Calculations with PET-OMat-S in UPET yielded the defect formation energy and outward shift of the neighbours of 18 point defects in crystals that contain titanium, which are listed below.

| crystal | crystal structure | defect | defect formation energy (eV) | mean outward shift of neighbours (Å) |
|---|---|---|---|---|
| Sr2TiO4 | Fmmm | Ti vacancy, −2% biaxial strain in the (110) plane, cell of 34 atoms | 14.21 | 0.122 |
| Ti2InN3 | P-3m1 | In-on-Ti antisite, cell of 24 atoms | 5.44 | 0.068 |
| TiRh3 | Cu3Au type | Ti vacancy, cell of 31 atoms | 4.55 | −0.023 |
| ZrHfTi2Si8 | C222 | Ti vacancy, cell of 35 atoms | 3.91 | −0.013 |
| TiReSi | P-62m | Re-on-Si antisite (6-fold site), cell of 27 atoms | 3.63 | 0.078 |
| TiTaCN | P4/mmm | Ta vacancy, cell of 31 atoms | 2.35 | −0.002 |
| Ti3Nb2CN4 | Cm | Nb vacancy (next to 2 C and 4 N), cell of 29 atoms | 2.26 | 0.020 |
| Zr2TiTe6 | – | Zr-on-Te antisite (next to 2 Ti and 1 Zr), sheet, cell of 27 atoms | 2.19 | 0.347 |
| Ti3Ga | P6_3/mmc | Ga vacancy, cell of 23 atoms | 2.14 | 0.021 |
| Ti3WSi4 | Pmm2 | Si-on-Ti antisite (site 3 of 3), −0.5% biaxial strain in the (001) plane, cell of 32 atoms | 2.11 | −0.021 |
| TiTa2NbCo8 | P3m1 | Co vacancy (site 3 of 4), cell of 35 atoms | 1.82 | −0.082 |
| Ti2SiGe | Pmmm | Ti vacancy (site 2 of 2), −1.2% biaxial strain in the (100) plane, cell of 31 atoms | 1.67 | −0.073 |
| HfTiVN3 | P3m1 | V vacancy, cell of 23 atoms | 1.26 | 0.064 |
| TiNbAl12W2 | Pmmm | Al vacancy (site 1 of 6), cell of 31 atoms | 1.19 | −0.043 |
| Hf3Ti4TaSi8 | Pm | Hf-on-Ti antisite (site 3 of 4), cell of 32 atoms | −0.08 | 0.041 |
| TiNbC2 | P4/mmm | Ti-on-Nb antisite, cell of 32 atoms | −0.73 | −0.024 |
| HfTiS4 | – | Hf-on-Ti antisite, sheet, cell of 36 atoms | −0.91 | 0.085 |
| HfTi3O8 | P-4m2 | Hf-on-Ti antisite (site 1 of 2), cell of 48 atoms | −1.44 | 0.078 |

Among the crystals considered, the Ti vacancy in Sr2TiO4 has the highest defect formation energy (14.21 eV) and the Hf-on-Ti antisite in HfTi3O8 the lowest (−1.44 eV). The outward shift of the neighbours and the defect formation energy appear to be unrelated in this table.